**Crystals that contain indium: minimum optical phonon frequency and maximum zone-centre phonon frequency without LO shift**

The following table gives the minimum optical phonon frequency and maximum zone-centre phonon frequency without LO shift of 14 crystals that contain indium, as calculated with r2SCAN in VASP 6.6.1. The mean atomic mass given in the table was not a result of the calculations but followed directly from the chemical formula.

| crystal | mean atomic mass (u) | min. optical phonon at Γ (cm⁻¹) | max. phonon at Γ, no LO shift (cm⁻¹) |
|---|---|---|---|
| GaIn2N3 (Immm) | 57 | −144.3 | 559.52 |
| GaInAu2S4 (I-4) | 88 | −46.0 | 335.59 |
| GaInAg2S4 (I-4) | 66 | 30.9 | 342.38 |
| AlInAu6 (P4/mmm) | 165 | 35.5 | 185.82 |
| GaIn5As6 (P-4m2) | 91 | 40.5 | 247.63 |
| In2Ru (Fddd) | 110 | 42.0 | 225.00 |
| AlIn2SbAs2 (I-4m2) | 88 | 44.3 | 331.17 |
| AlInAs2 (R3m) | 73 | 59.5 | 353.47 |
| Al3InSb4 (I-42m) | 85 | 60.0 | 328.18 |
| GaInAsP (R3m) | 73 | 63.3 | 322.63 |
| YInN2 (P-3m1) | 58 | 63.8 | 596.36 |
| CaIn3 (Cu3Au type) | 96 | 75.4 | 183.96 |
| YInPd (half-Heusler) | 103 | 109.1 | 154.36 |
| ScInN2 (P3m1) | 47 | 125.9 | 569.64 |

The maximum zone-centre phonon frequency without LO shift and the mean atomic mass tended to move in opposite directions: where the maximum zone-centre phonon frequency without LO shift was higher, the mean atomic mass was usually lower. A comparison of GaInAu2S4 and GaInAsP gave a contrary result: GaInAu2S4 had a higher maximum zone-centre phonon frequency without LO shift (335.59 cm⁻¹, against 322.63 cm⁻¹ for GaInAsP), but its mean atomic mass was higher (88 u, against 73 u). AlInAu6 and YInPd also departed from the tendency: the maximum zone-centre phonon frequency without LO shift of AlInAu6 was higher (185.82 cm⁻¹ compared with 154.36 cm⁻¹), but its mean atomic mass (165 u) was higher than the mean atomic mass of YInPd (103 u). A mean maximum zone-centre phonon frequency without LO shift of 575.17 cm⁻¹ was found for the 3 crystals that contain nitrogen, and one of 273.65 cm⁻¹ for the rest. The maximum zone-centre phonon frequency without LO shift was almost equal for AlInAu6 (185.82 cm⁻¹) and CaIn3 (183.96 cm⁻¹), whereas the mean atomic mass was 165 u for the former and 96 u for the latter. In the table of phonon frequencies, negative values denoted imaginary frequencies, which indicated that the structure was not stable in the form considered.